# Calculated band gap, formation energy and volume per atom for crystals that contain magnesium

For 14 crystals that contain magnesium, the band gap, formation energy and volume per atom given here come from LDA calculations run in CP2K 2026.2. The mean atomic mass is not a calculated result but follows from the formula.

```
crystal,structure,mean atomic mass (u),band gap (eV),formation energy (eV/atom),volume per atom (Å³)
MgZnP2C2,Pmm2,29,0.0,0.2731,16.06
MgSiAs2,P3m1,51,0.0,-0.1060,23.47
Mg2Ge2Te3Se,P4/mmm,82,0.0,-0.4860,24.42
MgPbSeS,Pmm2,86,0.3,-0.7182,29.23
Mg2SiSnN4,Ama2,31,1.1,-0.9491,11.98
MgSc2S4,spinel,35,1.3,-1.9660,20.71
Mg3Cd3Te5Se,Cm,94,1.3,-0.6231,32.20
Mg2Zn2CdTe5,I-4m2,93,1.4,-0.5548,30.76
MgZn3SeS3,P3m1,49,1.5,-0.9809,20.36
MgSnO2,I4mm,44,1.8,-1.9376,16.53
MgZnSeS,Cc,50,2.1,-1.0376,22.09
Mg6SeS5,P3m1,32,2.4,-1.3889,22.98
MgTiO3,Cm,24,2.6,-3.1330,9.54
Mg2TiSiO6,R3,22,3.5,-3.1029,9.31
```

For the 3 crystals that contain oxygen, the mean band gap comes to 2.6 eV, while the other crystals give 1.0 eV. Where the formation energy is higher, the band gap is mostly smaller. Compare Mg2Zn2CdTe5 with Mg2SiSnN4: the formation energy is -0.5548 eV/atom against -0.9491 eV/atom, while the band gap is 1.4 eV against 1.1 eV, so the band gap of Mg2Zn2CdTe5 is larger despite its higher formation energy. MgZnSeS is also an exception: its formation energy of -1.0376 eV/atom is higher than the -1.9660 eV/atom of MgSc2S4, yet its band gap of 2.1 eV is larger than that of MgSc2S4 (1.3 eV).

With LDA, calculated band gaps usually fall short of measured ones.